**Calculated minimum direct gaps of crystals that contain lanthanum**

The table lists minimum direct gaps for 19 crystals that contain lanthanum, calculated with LDA (VWN) in FLEUR. Relaxation of the structures had been done earlier, with PBE. Mean atomic masses come from the chemical formulas, not from the calculations.

| crystal | minimum direct gap (eV) | mean atomic mass (u) |
|---|---|---|
| LaRhO3 (R-3c) | 0.70 | 58 |
| La2TiRuO6 (R-3) | 0.92 | 52 |
| LaAgSO (P4/nmm) | 1.17 | 74 |
| La2BeP2Te (P-6m2) | 1.64 | 79 |
| LiLaO2 (P3m1) | 1.89 | 44 |
| NaLaTi2O6 (P4/mmm) | 2.07 | 35 |
| LaScAlBiO6 (R3) | 2.56 | 52 |
| La2ScAlO6 (P4/mmm) | 2.93 | 45 |
| La2SO2 (P-3m1) | 2.98 | 68 |
| La2TiZnO6 (R-3) | 3.04 | 49 |
| LaGaO3 (Imma) | 3.21 | 51 |
| La2MgTiO6 (R-3) | 3.21 | 45 |
| La2ScInO6 (P2_1/c) | 3.38 | 53 |
| NaLaHf2O6 (P4/mmm) | 3.52 | 61 |
| LaAlO3 (I4/mcm) | 3.58 | 43 |
| La3YO6 (R-3) | 3.65 | 60 |
| La2O3 (P-3m1) | 3.82 | 65 |
| LaLuO3 (P3m1) | 4.25 | 72 |
| LaYO3 (P3m1) | 4.30 | 55 |

Here the mean atomic mass gives no clear indication of the minimum direct gap. Close in mean atomic mass (52 u, 53 u), La2TiRuO6 and La2ScInO6 are clearly apart in minimum direct gap (0.92 eV, 3.38 eV).